## Point defects in crystals that contain carbon: maximum gap near the Fermi level, maximum shift of a host atom, outward shift of the neighbours and defect formation energy

In VASP, with PBE, the maximum gap near the Fermi level, maximum shift of a host atom, outward shift of the neighbours and defect formation energy were calculated for 17 point defects in crystals that contain carbon, and the table reports the results.

| crystal | crystal structure | defect | max. gap near the Fermi level (eV) | max. shift of a host atom (Å) | mean outward shift of neighbours (Å) | defect formation energy (eV) |
|---|---|---|---|---|---|---|
| CaH2CClO3 | C2/m | Ca vacancy, cell of 31 atoms | 3.6 | 0.9 | 0.1 | 7.546 |
| TiSiC2 | P3m1 | Si vacancy, cell of 35 atoms | 0.8 | 0.4 | 0.3 | 6.988 |
| HfTi2Si3C6 | P31m | Si vacancy, cell of 35 atoms | 0.9 | 0.4 | 0.3 | 6.723 |
| TiSi5C6 | P3m1 | Si vacancy (site 1 of 5), cell of 47 atoms | 0.7 | 0.4 | 0.3 | 6.700 |
| HfSiC2 | P3m1 | C-on-Si antisite (site 2 of 3), cell of 36 atoms | 0.5 | 0.3 | −0.2 | 4.960 |
| KCaCO3F | P-6m2 | O vacancy, cell of 27 atoms | 3.2 | 0.2 | −0.2 | 4.564 |
| NiCO3 | R-3c | O vacancy, cell of 29 atoms | 0.9 | 0.2 | −0.2 | 4.380 |
| Si5SnC6 | P3m1 | C-on-Si antisite (site 4 of 5), cell of 36 atoms | 0.6 | 0.3 | −0.2 | 4.012 |
| K2PdC2 | P-3m1 | C vacancy, cell of 29 atoms | 0.7 | 0.3 | −0.3 | 4.011 |
| Si2SnC3 | P3m1 | C vacancy (site 4 of 6), cell of 35 atoms | 0.4 | 0.2 | 0.0 | 3.898 |
| CaCN2 | R-3m | C-on-N antisite, cell of 32 atoms | 3.0 | 0.1 | 0.1 | 3.793 |
| SiC | P6_3mc | C-on-Si antisite (site 2 of 2), cell of 32 atoms | 1.5 | 0.2 | −0.2 | 3.268 |
| AlAuC2N4 | C2/m | N vacancy (site 1 of 2), cell of 23 atoms | 1.8 | 0.6 | 0.1 | 2.430 |
| MgPbC2N4 | C2/m | C vacancy, cell of 31 atoms | 1.0 | 0.8 | −0.7 | 2.273 |
| SiSnC2 | P-4m2 | Sn-on-Si antisite, cell of 32 atoms | 1.2 | 0.2 | 0.2 | 1.889 |
| Si4SnC5 | R3m | C vacancy (site 4 of 5), cell of 29 atoms | 1.3 | 0.2 | 0.0 | −0.005 |
| VSbC2 | R3m | V-on-Sb antisite, cell of 28 atoms | 0.3 | 0.2 | 0.0 | −0.820 |

Between the maximum gap near the Fermi level and the outward shift of the neighbours, no clear relation can be seen in these results. On average, the maximum gap near the Fermi level is 3.3 eV for the 3 crystals that contain calcium and 0.9 eV for the rest. Of all entries, the Ca vacancy in CaH2CClO3 shows the largest maximum gap near the Fermi level and the V-on-Sb antisite in VSbC2 the smallest, with 3.6 eV and 0.3 eV respectively.